# Calculated density and mean nearest-neighbour distance of crystals of space group R3

The density and mean nearest-neighbour distance shown here for 9 crystals of space group R3 were not measured but calculated, with PET-MAD-S 1.6 as implemented in UPET 0.3.1. The mean atomic mass given in the table was not a result of the calculations but followed directly from the chemical formula.

```
crystal       density (g/cm³)  mean nearest-neighbour distance (Å)  mean atomic mass (u)
Sc3AlO6                  3.96                                1.977                 25.78
Ti2AlCuO6                4.79                                1.894                 28.23
ScGaO3                   4.89                                1.975                 32.54
Li2NbSbO6                5.18                                1.960                 32.45
Cu6Hg3As4S12             5.40                                2.318                 66.70
NaTi2BiO6                5.98                                1.962                 42.37
Co3NiSi4                 6.82                                2.292                 43.48
Pd4Sb4Te3Se              8.07                                2.699                114.54
InAu4Bi                 14.71                                2.876                185.28
```

A tendency was apparent for the mean atomic mass to be higher in crystals whose mean nearest-neighbour distance was larger. This did not hold for Sc3AlO6 and Li2NbSbO6. The mean nearest-neighbour distance of Sc3AlO6, 1.977 Å, exceeded that of Li2NbSbO6, 1.960 Å, but the mean atomic mass of Sc3AlO6 was lower, at 25.78 u against 32.45 u. The mean nearest-neighbour distance was largest for InAu4Bi, at 2.876 Å, and smallest for Ti2AlCuO6, at 1.894 Å.